Using VASP with PBEsol, we calculated the electronic permittivity, elastic constant C13 and longitudinal speed of sound for 18 crystals that contain tin. The table shows what came out.

| crystal | electronic relative permittivity | C13 (GPa) | longitudinal speed of sound (km/s) |
|---|---|---|---|
| Ge5SnN8 (I-4) | 6.137 | 138 | 6.88 |
| Si5SnN8 (R-3m) | 5.689 | 102 | 10.71 |
| Li2ZnSnS4 (I-42m) | 5.288 | 33 | 4.63 |
| La2SnPbO6 (R-3) | 5.196 | 43 | 4.50 |
| Ba2TiSnO6 (P4mm) | 5.133 | 86 | 6.38 |
| RbLaSn2O6 (P4/mmm) | 4.793 | 91 | 6.36 |
| TiSi2SnO8 (I-4m2) | 4.788 | 155 | 8.58 |
| Ba2ZrSnO6 (P4/mmm) | 4.786 | 86 | 6.53 |
| SnSiO4 (I4_1/a) | 4.472 | 139 | 7.14 |
| MgCdSn2O6 (R3) | 4.372 | 84 | 5.93 |
| Sr2ZrSnO6 (P4/mmm) | 4.354 | 80 | 7.02 |
| SiGeSn2O8 (I-4m2) | 4.215 | 138 | 7.25 |
| HfSiGeSnO8 (I-4m2) | 4.205 | 144 | 7.11 |
| SnSiO4 (I-4m2) | 3.720 | 145 | 7.36 |
| Cs2SnBr4Cl2 (I4/mmm) | 3.380 | 8 | 2.12 |
| CaSnB2O6 (R-3) | 3.326 | 80 | 7.01 |
| Mg4SiSnO8 (P3m1) | 3.242 | 62 | 6.44 |
| CaAl2SnO6 (R-3) | 3.214 | 43 | 7.15 |

Crystals with a higher longitudinal speed of sound mostly have a higher elastic constant C13 as well. Not every pair fits. CaAl2SnO6 has a longitudinal speed of sound of 7.15 km/s and RbLaSn2O6 one of 6.36 km/s, so the longitudinal speed of sound of CaAl2SnO6 is higher, but the elastic constant C13 of CaAl2SnO6 is lower: 43 GPa, compared with 91 GPa for RbLaSn2O6. SnSiO4 (I4_1/a) and CaAl2SnO6 have nearly the same longitudinal speed of sound (7.14 km/s and 7.15 km/s) but clearly different elastic constants C13: 139 GPa and 43 GPa. TiSi2SnO8 has the highest elastic constant C13 here, 155 GPa, while Cs2SnBr4Cl2 has the lowest elastic constant C13, 8 GPa.